Volume per atom and effective electron mass of crystals of space group C2/m

CP2K calculations with PBE gave the volume per atom and effective electron mass of the 10 crystals of space group C2/m tabulated below.

| crystal | volume per atom (Å³) | electron mass (mₑ) |
|---|---|---|
| Sr2SnPbO6 | 14.99 | 0.401 |
| YAl3N4 | 10.23 | 0.437 |
| Ga4GeO8 | 11.48 | 0.238 |
| ScInN2 | 12.39 | 0.175 |
| In4GeO8 | 14.23 | 0.212 |
| Al4GeO8 | 10.23 | 0.413 |
| K4AgAuBi2 | 37.32 | 0.203 |
| LuGaAg2O4 | 14.43 | 0.320 |
| K5Br2Cl3 | 34.84 | 0.428 |
| Ca2SnPbO6 | 14.10 | 0.368 |

The volume per atom shows no clear dependence on the effective electron mass in these data. The effective electron mass drops steadily as one element is replaced by the next heavier member of its group (Al4GeO8 0.413 mₑ, Ga4GeO8 0.238 mₑ, In4GeO8 0.212 mₑ).